The table lists 11 sheets that contain tellurium with their energy above the bulk and mean nearest-neighbour distance. All values were calculated with MACE-MPA-0+D3(BJ) in MACE.

| crystal | form | energy above the bulk (J/m²) | mean nearest-neighbour distance (Å) |
|---|---|---|---|
| Bi3SbTe5Se | single layer | 0.45 | 3.00 |
| Sb2TeSeS | 3 layers | 0.42 | 2.83 |
| ScBiTeSe2 | 3 layers | 0.50 | 2.83 |
| GaSbTeSe2 | single layer | 0.45 | 2.74 |
| Sc4Te3Se3 | 2 layers | 0.41 | 2.71 |
| ZnSnTe2 | single layer | 0.37 | 2.70 |
| InGeTe3 | 2 layers | 0.44 | 2.64 |
| Ga3In3TeSe5 | single layer | 0.29 | 2.56 |
| Ga3Te2Se | 2 layers | 0.33 | 2.52 |
| GaGeTe | 2 layers | 0.25 | 2.51 |
| Ga2TeSe | 4 layers | 0.37 | 2.50 |

In general, a larger mean nearest-neighbour distance goes with a higher energy above the bulk. Ga3In3TeSe5 and Ga2TeSe go against this. Ga3In3TeSe5 has a larger mean nearest-neighbour distance (2.56 Å against 2.50 Å), yet its energy above the bulk is lower (0.29 J/m² against 0.37 J/m²). Compare GaGeTe (mean nearest-neighbour distance 2.51 Å, energy above the bulk 0.25 J/m²) with Ga2TeSe (mean nearest-neighbour distance 2.50 Å, energy above the bulk 0.37 J/m²). The mean nearest-neighbour distances nearly match, the energies above the bulk do not.